# Computed band gap and density for crystals that contain sulfur

For 17 crystals that contain sulfur, the table gives the band gap and density obtained from PBEsol calculations in VASP.

```
crystal             band gap (eV)  density (g/cm³)
Mg7ZnTeSeS6 (Cm)            1.502             2.78
Si2SeS3 (C2)                2.635             2.83
BaCaS2 (P4/mmm)             2.011             3.62
Mg4TeSeS2 (P2/m)            0.740             3.79
Ba2TiVS6 (P-3m1)            0.000             4.37
Ca2Ag3AuSi2S8 (P2)          1.096             4.59
K2Hg3Sn2S8 (C2)             1.271             4.72
Zn4TeSeS2 (Cm)              0.881             5.00
MgCd4Se4S (Imm2)            0.831             5.05
Zn4S3O (Pm-3m)              0.000             5.38
CdCuS2 (C2/m)               0.000             5.39
In4Cu4Se5S3 (Imm2)          0.000             5.48
Ge3TeSeS (I4mm)             0.242             5.58
Cd2Hg2SeS3 (P3m1)           0.000             6.39
Cu2HgPbSeS3 (Cm)            0.000             6.56
Zn4Bi2S (P4/mmm)            0.000             7.05
PtS2 (Pnnm)                 0.000             8.19
```

Among these crystals, PtS2 has the highest density, at 8.19 g/cm³, while Mg7ZnTeSeS6 has the lowest, at 2.78 g/cm³. Where the band gap is larger, the density is usually lower. Compare Ge3TeSeS and Ba2TiVS6. Although the band gap of Ge3TeSeS is larger (0.242 eV against 0.000 eV), its density (5.58 g/cm³) is higher than the 4.37 g/cm³ of Ba2TiVS6. On average, the density is 3.87 g/cm³ for the 3 crystals that contain magnesium and 5.37 g/cm³ for the rest. Band gaps calculated with PBEsol are usually smaller than measured ones. Calculations of this kind do not show whether all of these crystals can be made, and some exist only on paper.